Results for crystals that contain oxygen: mean nearest-neighbour distance and effective hole mass

Using VASP 6.6.1 at the PBE+D3(BJ) level, the mean nearest-neighbour distance and effective hole mass were computed for 9 crystals that contain oxygen, and the table below reports them.

| crystal | structure | mean nearest-neighbour distance (Å) | hole mass (mₑ) |
|---|---|---|---|
| NaBH4O4 | P2_1/c | 1.169 | 6.293 |
| SiO2 | I4/mcm | 1.673 | 2.705 |
| SiSb2O5 | Imm2 | 1.864 | 2.286 |
| Al2CdSiO6 | P-3m1 | 1.836 | 1.337 |
| Li2TeO3 | Cmm2 | 1.910 | 1.175 |
| CdSnO2 | P2_1/m | 2.137 | 0.892 |
| ZnCdSn2O4 | P4mm | 2.159 | 0.676 |
| Y2TeSeO | R3m | 2.622 | 0.294 |
| Ag2Bi2SO3 | Imm2 | 2.297 | 0.219 |

Comparing the columns shows that a smaller mean nearest-neighbour distance mostly accompanies a larger effective hole mass, even if the pattern has exceptions. A counterexample appears with SiSb2O5 and Al2CdSiO6: with 2.286 mₑ against 1.337 mₑ, SiSb2O5 has the larger effective hole mass, and still its mean nearest-neighbour distance is larger, at 1.864 Å compared with 1.836 Å.